## Table of minimum direct gap and formation energy for crystals that contain silicon

For 12 crystals that contain silicon, the table gives the minimum direct gap and formation energy as calculated with PBEsol in VASP 6.6.1. Mean atomic masses come from the formulas, not from the calculations.

<table>
<tr><th>crystal</th><th>structure</th><th>minimum direct gap (eV)</th><th>mean atomic mass (u)</th><th>formation energy (eV/atom)</th></tr>
<tr><td>HfTi2SiO8</td><td>Pm</td><td>1.734</td><td>35.86</td><td>-3.108</td></tr>
<tr><td>TaAlSi2O8</td><td>I-4m2</td><td>4.331</td><td>32.67</td><td>-2.844</td></tr>
<tr><td>Sr3TaGa3Si2O14</td><td>P321</td><td>4.050</td><td>40.57</td><td>-2.768</td></tr>
<tr><td>ZnSiO3</td><td>R32</td><td>3.575</td><td>28.29</td><td>-2.176</td></tr>
<tr><td>SiSn3O8</td><td>Immm</td><td>1.390</td><td>42.68</td><td>-1.952</td></tr>
<tr><td>Zn2SiO4</td><td>Cmmm</td><td>2.017</td><td>31.83</td><td>-1.932</td></tr>
<tr><td>SnSiO4</td><td>P-3m1</td><td>1.821</td><td>35.13</td><td>-1.903</td></tr>
<tr><td>SiSn6O8</td><td>F-43m</td><td>1.596</td><td>57.89</td><td>-1.644</td></tr>
<tr><td>SrSiN2</td><td>P2_1/c</td><td>3.035</td><td>35.93</td><td>-1.333</td></tr>
<tr><td>CdCu4HgSi2Se8</td><td>Pm</td><td>0.152</td><td>78.45</td><td>-0.321</td></tr>
<tr><td>SiGe4</td><td>I-4m2</td><td>0.285</td><td>63.72</td><td>0.009</td></tr>
<tr><td>Si3Ge</td><td>Imm2</td><td>0.519</td><td>39.22</td><td>0.021</td></tr>
</table>

On the whole, the minimum direct gap is smaller where the formation energy is higher. One exception is SrSiN2 compared with SiSn3O8: a higher formation energy (-1.333 eV/atom against -1.952 eV/atom), but a larger minimum direct gap (3.035 eV against 1.390 eV).

The formation energy averages -2.291 eV/atom among the 8 crystals that contain oxygen and -0.406 eV/atom among the rest. Si3Ge tops the table in formation energy with 0.021 eV/atom, while HfTi2SiO8 is at the bottom with -3.108 eV/atom.